The 21 point defects in crystals that contain germanium in the table below are compared by their change in volume per atom, distance to the site's neighbours and density of states near the Fermi level. Every entry is a calculated value, obtained with rev-vdW-DF2 as implemented in CP2K 2026.2.

| crystal | crystal structure | defect | change in volume (%) | mean distance to neighbours (Å) | DOS within 0.4 eV of the Fermi level (states/eV per atom) |
|---|---|---|---|---|---|
| TiSiGe | Imm2 | 20% Al | −0.098 | 2.8011 | 0.60 |
| GeSnTe2 | Pmn2_1 | 25% Bi | −1.044 | 3.0880 | 0.21 |
| TiTaSiGe | Pmm2 | 12.5% Al | −0.099 | 2.8330 | 0.52 |
| SiGe2Sn | R3m | In-doped, cell of 28 atoms | −0.301 | 2.6192 | 0.14 |
| Sc4Ge3 | I-43d | 8.33% Sn | 1.629 | 2.9578 | 0.55 |
| Hf4Ni7Ge6 | Im-3m | 14.3% Pd | 2.269 | 2.5566 | 0.73 |
| SiGe5Sn4 | R3m | 20% N | −6.884 | 2.4339 | 0.28 |
| Ge | diamond | 3.12% As | 1.064 | 2.5560 | 0.16 |
| GeSnPbC | R3m | 14.3% Ga | −0.258 | 2.6461 | 0.23 |
| W3MoSi4Ge4 | I4mm | 25% In | 5.522 | 2.8052 | 0.28 |
| Ge5Sn3 | R3 | Al-doped, cell of 32 atoms | 0.372 | 2.5943 | 0.39 |
| Si5Ge3Sn3C5 | Pm | 10% B | 0.779 | 1.9214 | 0.13 |
| LaIrGe3 | I4mm | Sb-doped, cell of 25 atoms | 1.989 | 2.5811 | 0.32 |
| WMoSi3Ge | P4mm | 8.33% Zn, +2% biaxial strain in the (001) plane | 0.856 | 2.7008 | 0.27 |
| NbGeC2 | P3m1 | 25% Ta | −0.294 | 2.0636 | 0.32 |
| Pd2SiGe | Pmn2_1 | 25% In | 2.019 | 2.8095 | 0.28 |
| GePb | zinc blende | Sb-doped, cell of 32 atoms | 1.831 | 2.9886 | 0.20 |
| Si2GeC | R3m | P-doped, cell of 28 atoms | 5.405 | 2.4171 | 0.19 |
| Ge2Sb2Te5 | P-3m1 | Y-doped, cell of 36 atoms | 0.385 | 3.0831 | 0.22 |
| Ti2GeC | P6_3/mmc | 25% Si | 5.205 | 2.6436 | 0.55 |
| Ca2Ge2Sn | P4/mbm | 12.5% Sb | 2.618 | 2.7258 | 0.38 |

The density of states near the Fermi level ranges from 0.13 states/eV per atom for Si5Ge3Sn3C5 with 10% B to 0.73 states/eV per atom for Hf4Ni7Ge6 with 14.3% Pd. No consistent connection between change in volume per atom and density of states near the Fermi level can be read from these values. Those 3 crystals that contain titanium average 0.56 states/eV per atom in density of states near the Fermi level, while the remaining ones average 0.29 states/eV per atom.